### Surface energy and mean nearest-neighbour distance across films that contain arsenic

We calculate the surface energy and mean nearest-neighbour distance of 16 films that contain arsenic with MACE-MPA-0, using MACE, and collect the results below.

| crystal | crystal structure | film | surface energy (J/m²) | mean nearest-neighbour distance (Å) |
|---|---|---|---|---|
| In3As2N(100) | Imm2 | 4.0 Å | 0.371 | 2.27 |
| Ru2AsP(010) | Pmc2_1 | 19.5 Å | 1.757 | 2.31 |
| CoAuAs2S2(100) | P2_1 | 5.9 Å | 0.557 | 2.33 |
| Ga4InAs2P3(11-20) | R3m | 4.0 Å | 0.541 | 2.37 |
| Ga2AsP(100) | C2/m | 6.6 Å | 0.757 | 2.37 |
| Al5InAs3P3(010) | Cm | 17.9 Å | 0.635 | 2.41 |
| Al4Sb2AsP(010) | Cm | 4.1 Å | 0.487 | 2.43 |
| AlGa4SbAs4(010) | Cm | 6.1 Å | 0.542 | 2.47 |
| Ga5Sb3As2(11-20) | R3m | 4.2 Å | 0.393 | 2.54 |
| In3AsP2(100) | I-4m2 | 8.5 Å | 0.516 | 2.56 |
| CdAs(001) | Pbca | 4.1 Å | 0.368 | 2.57 |
| In3SbAsP(010) | Imm2 | 8.9 Å | 0.427 | 2.63 |
| RbZrFeAs2(100) | I-4m2 | 6.3 Å | 0.795 | 2.68 |
| RbRuMoAs2(100) | I-4m2 | 5.8 Å | 0.921 | 2.69 |
| Cd2AsBr(11-20) | P3m1 | 8.3 Å | 0.229 | 2.70 |
| La2Al2GaAs(010) | Imm2 | 8.7 Å | 0.839 | 2.73 |

In this set the mean nearest-neighbour distance does not follow the surface energy in any clear way. La2Al2GaAs(010) tops the table in mean nearest-neighbour distance with 2.73 Å. In3As2N(100) sits at the bottom with 2.27 Å.